## Formation energy, mean nearest-neighbour distance and density of states near the Fermi level of crystals that contain niobium

Calculations with r2SCAN in the unnamed plane-wave code give the formation energy, mean nearest-neighbour distance and density of states near the Fermi level of the 6 crystals that contain niobium shown in the table.

| crystal | structure | formation energy (eV/atom) | mean nearest-neighbour distance (Å) | DOS within 0.2 eV of the Fermi level (states/eV per atom) |
|---|---|---|---|---|
| Zr2HfNb2N5 | R3m | −1.611 | 2.2374 | 0.340 |
| HfNbV2N4 | P4/mmm | −1.373 | 2.1558 | 0.457 |
| HfNbMo2N4 | P2/m | −0.920 | 2.2070 | 0.409 |
| TiNbRhMo | F-43m | −0.445 | 2.7300 | 0.446 |
| NbWMo | I4mm | −0.094 | 2.7494 | 0.395 |
| Nb2Mo3 | C2/m | −0.091 | 2.7497 | 0.524 |

Crystals with a higher formation energy generally have a larger mean nearest-neighbour distance. HfNbV2N4 departs from this: its formation energy is higher than that of Zr2HfNb2N5 (−1.373 eV/atom against −1.611 eV/atom), yet its mean nearest-neighbour distance is smaller (2.1558 Å against 2.2374 Å).